Table of crystals of space group R-3m with their computed density of states near the Fermi level and net spin moment per atom

What you see in the table are the density of states near the Fermi level and net spin moment per atom of 10 crystals of space group R-3m, calculated with LDA using SIESTA. Keep in mind that the mean atomic mass comes from the formula, not from the calculations.

| crystal | DOS within 0.2 eV of the Fermi level (states/eV per atom) | mean atomic mass (u) | net moment per atom (μB) |
|---|---|---|---|
| CoBi2Te4 | 0.567 | 141.04 | 0.00 |
| FeAu | 0.909 | 126.41 | 1.40 |
| FeBi2Se4 | 0.757 | 112.81 | 0.57 |
| FeNiPt2Si2 | 0.570 | 93.48 | 0.52 |
| FePd | 0.807 | 81.13 | 1.56 |
| CoRu | 1.339 | 80.00 | 0.00 |
| VPbO2 | 0.970 | 72.53 | 0.44 |
| CoCu3 | 0.701 | 62.39 | 0.34 |
| Fe2SeO | 0.858 | 51.66 | 1.52 |
| AlCo | 0.991 | 42.96 | 0.00 |

A quick split helps here: the 5 crystals that contain iron come to 1.11 μB in mean net spin moment per atom, the others to 0.16 μB. Sorting by net spin moment per atom tells you little about the density of states near the Fermi level. The two don't follow each other in any obvious way in this set.